## Calculated density, formation energy and volume per atom of crystals of space group P2_1/c

Calculations with SevenNet-0+D3(BJ), carried out in SevenNet, give the density, formation energy and volume per atom of the 10 crystals of space group P2_1/c listed below. As for the mean atomic mass, it follows from the formula rather than from the calculations.

```
crystal    density (g/cm³)  mean atomic mass (u)  formation energy (eV/atom)  volume per atom (Å³)
HfSe2                  8.4                 112.1                     −1.2549                  22.2
MgNb2O6                4.9                  34.0                     −2.6633                  11.6
NbNO                   6.2                  41.0                     −1.7311                  10.9
GeSnO4                 6.5                  42.6                     −1.7557                  10.9
ZrHfO4                 7.2                  55.6                     −3.4981                  12.8
BaLa2ZrO6              5.9                  60.2                     −3.2521                  17.0
ZrO2                   5.7                  41.1                     −3.4382                  11.9
As2S3                  3.9                  49.2                     −0.2168                  21.2
SrLa2ZrO6              5.8                  55.3                     −3.3215                  15.7
CaLa2ZrO6              5.8                  50.5                     −3.4213                  14.5
```

Where the volume per atom is larger, the mean atomic mass is mostly higher too. As2S3 and ZrHfO4 run against this tendency: the volume per atom of As2S3 is larger (21.2 Å³ against 12.8 Å³), yet its mean atomic mass is lower (49.2 u against 55.6 u). Each step of the series CaLa2ZrO6 14.5 Å³, SrLa2ZrO6 15.7 Å³, BaLa2ZrO6 17.0 Å³, in which one element is exchanged for the next heavier member of its group, brings a rise in volume per atom.